The table below lists the lattice parameter a, formation energy and density of 11 crystals of space group P6/mmm that contain bismuth, calculated with PBE in Quantum ESPRESSO 7.5. You can get the mean atomic mass from the formula alone, without any calculation of the crystal.

```
crystal   a (Å)  formation energy (eV/atom)  density (g/cm³)  mean atomic mass (u)
AuBi2    5.5296                       0.217            12.20                   205
AgBi2    5.5604                       0.207            10.10                   175
Zn2Bi    4.3908                       0.154             8.59                   113
Cd2Bi    5.0394                       0.111             8.98                   145
Pb2Bi    5.6639                       0.102            10.81                   208
In2Bi    5.6038                       0.062             8.17                   146
MgBi2    5.6517                       0.055             8.02                   147
HgBi2    5.6644                       0.051            11.14                   206
Mg2Bi    5.1245                       0.049             5.44                    86
TlBi2    5.7401                      -0.006            10.54                   207
BaBi2    5.4265                      -0.595             7.70                   185
```

Start with the extremes: the lattice parameter a is largest for TlBi2, at 5.7401 Å, and smallest for Zn2Bi, at 4.3908 Å. In most cases a crystal with a higher mean atomic mass than another also has a larger lattice parameter a. An exception is AuBi2: its mean atomic mass is higher than that of MgBi2 (205 u against 147 u), yet its lattice parameter a is smaller (5.5296 Å against 5.6517 Å).